This table holds effective electron mass and effective hole mass of 18 crystals that contain selenium. None of it is measured. I calculated everything with r2SCAN in VASP. All structures had been relaxed with PBEsol first. The mean atomic mass column comes straight from the formula.

```
crystal       structure  mean atomic mass (u)  electron mass (mₑ)  hole mass (mₑ)
ZnIn2Te2Se2          C2                   101               0.137            0.21
Cd2PbSeS2          P3m1                    96               0.758            0.64
LiLaW2Se8           I-4                    95               0.867            1.02
AlBiSe3             R3c                    95               0.491            0.47
Zn3Te2Se           Imm2                    88               0.121            0.25
ZnIn2Se4           Ama2                    87               0.138            0.33
PdPtSe2S2           P-1                    87               0.609            0.71
Zn2HgSe2S         I-4m2                    87               0.094            0.22
CaY4CdSe8         F-43m                    81               0.322            0.57
MgZnCd2Se4           Pm                    79               0.138            0.39
Mg2Zn4Te3Se3       P3m1                    77               0.174            0.35
MgCd3Se2S2         Amm2                    73               0.159            0.37
ZnBeTeSe           P3m1                    70               0.178            0.36
Mg3Te2Se           Imm2                    68               0.207            0.76
MgZn2Se3          I-4m2                    65               0.155            0.37
Mg6Te3Se2S           Pm                    60               0.256            0.70
Sr2SeSO2             Cc                    53               0.697            1.38
Mg8SeS7            P3m1                    31               0.272            0.76
```

Where the effective electron mass is larger, the effective hole mass is mostly larger as well. AlBiSe3 and Mg3Te2Se go against this. AlBiSe3 has the larger effective electron mass (0.491 mₑ against 0.207 mₑ), yet its effective hole mass is smaller: 0.47 mₑ against 0.76 mₑ. Crystals that contain zinc (8 of them) show a mean effective electron mass of 0.142 mₑ. The others show 0.464 mₑ.